We calculate volume per atom, band gap and lattice parameter c for 10 crystals of space group Pbam with PBEsol, running the unnamed code, and list the results below. The column of mean atomic mass comes from the chemical formula alone.

```
crystal,mean atomic mass (u),volume per atom (Å³),band gap (eV),c (Å)
Ca2Mn2O5,30,11.33,0.00,3.755
Na2MnCl4,35,22.00,1.82,3.806
Mg2SnO4,33,11.16,2.91,3.076
Ca2Cr2O5,29,11.39,0.00,3.870
Sc2Pt3Si2,104,15.76,0.00,4.027
Zn2SiO4,32,9.11,2.35,2.774
Pb3O4,98,16.61,0.93,3.445
Zn2SnO4,45,11.55,1.31,3.265
Ca2Co2O5,31,10.78,0.00,3.667
Ca2SnO4,38,12.91,2.88,3.264
```

For the lattice parameter c, Sc2Pt3Si2 leads the table with 4.027 Å, and Zn2SiO4 comes last with 2.774 Å. The lattice parameter c and the band gap tend to move in opposite directions: a larger lattice parameter c usually comes with a smaller band gap. Compare Na2MnCl4 with Pb3O4: the lattice parameter c of Na2MnCl4 is larger (3.806 Å against 3.445 Å), and still its band gap is larger, at 1.82 eV against 0.93 eV. Zn2SnO4 matches Ca2SnO4 closely in lattice parameter c (3.265 Å against 3.264 Å) but not in band gap, where it has 1.31 eV against 2.88 eV. Among these crystals, 3 contain tin. Their lattice parameter c averages 3.202 Å, while the rest average 3.621 Å.